This table lists the Fermi velocity, density of states near the Fermi level and degree of spin polarisation near the Fermi level of 6 crystals of two elements, calculated with PW91 in PySCF. All calculations start from structures previously relaxed with PBEsol.

| crystal | mean Fermi velocity (×10⁵ m/s) | DOS within 0.2 eV of the Fermi level (states/eV per atom) | degree of spin polarisation (%) |
|---|---|---|---|
| SmS (rock salt) | 2.076 | 0.58 | 79.87 |
| FeNi (P4/mmm) | 4.808 | 0.59 | 43.89 |
| MnTe (NiAs type) | 3.914 | 0.84 | 29.49 |
| MnS (NiAs type) | 3.669 | 0.64 | 16.35 |
| MnSe (NiAs type) | 4.326 | 0.60 | 7.11 |
| CoS (rock salt) | 4.432 | 1.02 | 3.40 |

As a tendency, the degree of spin polarisation near the Fermi level is lower for crystals whose density of states near the Fermi level is higher. The tendency does not hold for MnTe and MnSe. Although the density of states near the Fermi level of MnTe is higher (0.84 states/eV per atom compared with 0.60 states/eV per atom), its degree of spin polarisation near the Fermi level, 29.49 %, is higher than that of MnSe, 7.11 %. The series MnS 0.64 states/eV per atom, MnSe 0.60 states/eV per atom, MnTe 0.84 states/eV per atom shows the density of states near the Fermi level rising at some steps and falling at others. FeNi and MnSe have nearly the same density of states near the Fermi level (0.59 states/eV per atom and 0.60 states/eV per atom) but clearly different values of the degree of spin polarisation near the Fermi level (43.89 % and 7.11 %). Of the crystals listed, CoS has the highest density of states near the Fermi level (1.02 states/eV per atom) and SmS the lowest (0.58 states/eV per atom).